Calculations with r2SCAN+D3(BJ) in GPAW 26.7.0 gave the minimum direct gap, volume per atom, formation energy and effective hole mass of 6 crystals that contain aluminium. The table shows the results. The calculations say nothing about whether these crystals can be made. Some of them exist only on paper.

```
crystal            minimum direct gap (eV)  volume per atom (Å³)  formation energy (eV/atom)  hole mass (mₑ)
AlB5N6 (P-62m)                       4.444                   9.4                     -1.1841            0.95
Al2BAs2P (I-4m2)                     1.341                  18.8                     -0.3137            0.28
Al3BAs2P2 (P3m1)                     0.979                  19.3                     -0.4017            0.31
Al3GaAs2P2 (P3m1)                    1.900                  21.5                     -0.6093            0.28
Al3InAs2P2 (P3m1)                    1.494                  22.7                     -0.5555            0.30
Al3Sb2As (P3m1)                      0.928                  26.8                     -0.3209            0.23
```

In this table, the effective hole mass of AlB5N6 is the largest, at 0.95 mₑ. That of Al3Sb2As is the smallest, at 0.23 mₑ. The effective hole mass and the volume per atom tend to move in opposite directions. A larger effective hole mass usually goes with a smaller volume per atom.

Al3InAs2P2 and Al2BAs2P go against this trend. Al3InAs2P2 has the larger effective hole mass of the two, 0.30 mₑ against 0.28 mₑ. Yet its volume per atom is larger: 22.7 Å³ against 18.8 Å³. The 3 crystals that contain boron have a mean effective hole mass of 0.51 mₑ. The others have a mean of 0.27 mₑ.